For 6 point defects in crystals that contain sulfur, the maximum gap near the Fermi level and pair interaction energy given below were calculated with r2SCAN+D3(BJ), using the unnamed plane-wave code.

```
crystal      crystal structure                                      defect  max. gap near the Fermi level (eV)  pair interaction energy, negative for attraction (eV)
BiS2                      C2/m  middle pair of I dopants, cell of 36 atoms                                 1.4                                                   -1.0
ZnS                   wurtzite  middle pair of B dopants, cell of 36 atoms                                 2.8                                                   -0.3
Al3Ga5Se4S4               P3m1     far pair of P dopants, cell of 48 atoms                                 0.6                                                   -0.2
Hf4SeS7                   P3m1    far pair of As dopants, cell of 36 atoms                                 0.8                                                   -0.1
HfS2                 CdI2 type  close pair of Se dopants, cell of 27 atoms                                 1.3                                                    0.0
Li3NbS4                  P-43m    far pair of Cu dopants, cell of 32 atoms                                 2.3                                                    0.1
```

In this table the pair interaction energy and the maximum gap near the Fermi level show no clear relation.